## Calculated density and volume per atom of crystals that contain sulfur

The following values of density and volume per atom were obtained from MACE-MPA-0 calculations in MACE for 9 crystals that contain sulfur. The mean atomic mass is given by the formula of each crystal and does not come from the calculations.

| crystal | structure | density (g/cm³) | volume per atom (Å³) | mean atomic mass (u) |
|---|---|---|---|---|
| CaCu2S2 | P-3m1 | 4.37 | 17.593 | 46.3 |
| NaCrS2 | P-3m1 | 3.15 | 18.355 | 34.8 |
| AlCuS2 | I-42d | 3.41 | 18.824 | 38.7 |
| Sc2GeS4 | I-4m2 | 3.30 | 20.891 | 41.5 |
| CaMgCuS3 | P-6 | 2.94 | 21.129 | 37.4 |
| Mg2SnS4 | Pnma | 3.16 | 22.202 | 42.2 |
| Au2S3 | Fdd2 | 7.29 | 22.340 | 98.0 |
| CdPbS2 | R-3m | 6.74 | 23.634 | 95.9 |
| Au2S | Pn-3m | 9.38 | 25.132 | 142.0 |

Crystals with a larger volume per atom tend to have a higher mean atomic mass as well. An exception is found in CaMgCuS3 and CaCu2S2: although the volume per atom of CaMgCuS3 is larger (21.129 Å³ against 17.593 Å³), its mean atomic mass is lower than that of CaCu2S2 (37.4 u against 46.3 u). The volume per atom is largest for Au2S, at 25.132 Å³, and smallest for CaCu2S2, at 17.593 Å³. Although the volume per atom of Mg2SnS4 (22.202 Å³) is close to that of Au2S3 (22.340 Å³), their mean atomic mass differs clearly: 42.2 u against 98.0 u. The mean volume per atom is 19.182 Å³ for the 3 crystals that contain copper and 22.092 Å³ for the others.